Calculations with PBEsol in VASP give the product of resistivity and mean free path, Debye temperature and density of states near the Fermi level of the 11 crystals that contain niobium collected in the table.

| crystal | structure | resistivity × mean free path (×10⁻¹⁶ Ω m²) | elastic Debye temperature (K) | DOS within 0.2 eV of the Fermi level (states/eV per atom) |
|---|---|---|---|---|
| TaNbW2 | Pmmm | 6.627 | 296 | 0.68 |
| HfNbSi | P3m1 | 12.256 | 274 | 0.62 |
| TaNbW2 | P4mm | 7.018 | 333 | 0.60 |
| NbAlRh2 | P4/mmm | 8.263 | 476 | 0.54 |
| NbVN2 | P3m1 | 15.080 | 384 | 0.53 |
| TaNbGe | P3m1 | 13.597 | 243 | 0.52 |
| Nb3CN2 | I4/mmm | 5.538 | 690 | 0.44 |
| TiNbAl4 | Amm2 | 15.499 | 587 | 0.42 |
| NbW2 | I4/mmm | 9.202 | 368 | 0.39 |
| NbW2CN2 | P3m1 | 13.013 | 618 | 0.32 |
| ZrNbCN | P3m1 | 21.628 | 677 | 0.20 |

By and large, the density of states near the Fermi level falls as the Debye temperature rises in this table, so that a higher Debye temperature usually means a lower density of states near the Fermi level. The tendency has exceptions. One is TaNbW2 (P4mm), which has a higher Debye temperature than TaNbGe (333 K against 243 K) but a density of states near the Fermi level of 0.60 states/eV per atom, higher than the 0.52 states/eV per atom of TaNbGe. NbAlRh2 and NbW2 also run against the tendency. Although the Debye temperature of NbAlRh2 is higher (476 K, compared with 368 K for NbW2), its density of states near the Fermi level is higher, at 0.54 states/eV per atom as opposed to 0.39 states/eV per atom. No crystal in the table exceeds TaNbW2 (Pmmm) in density of states near the Fermi level, which reaches 0.68 states/eV per atom there, and none falls below ZrNbCN, at 0.20 states/eV per atom. With a Debye temperature of 690 K, Nb3CN2 is very close to ZrNbCN, at 677 K. The density of states near the Fermi level is another matter: 0.44 states/eV per atom for Nb3CN2, 0.20 states/eV per atom for ZrNbCN.